### Calculated volume per atom and density for elemental crystals

This page collects calculated volume per atom and density for 8 elemental crystals. The calculations used r2SCAN+rVV10 in VASP.

| crystal | structure | volume per atom (Å³) | density (g/cm³) |
|---|---|---|---|
| C | C2/m | 8.7 | 2.31 |
| Cr | bcc | 11.3 | 7.63 |
| Rh | hcp | 13.7 | 12.47 |
| Tc | fcc | 14.2 | 11.34 |
| Ir | fcc | 14.2 | 22.43 |
| Al | bcc | 16.1 | 2.79 |
| Hf | bcc | 21.9 | 13.53 |
| Zr | hcp | 23.3 | 6.50 |

The volume per atom ranges from 8.7 Å³ for C to 23.3 Å³ for Zr. Sorting by density does not bring any clear order into the volume per atom. We compute density from two numbers: the mean atomic mass and the volume per atom. Divide the first by the second. For mass in u and volume in Å³, the factor 1.6605 converts the result to g/cm³.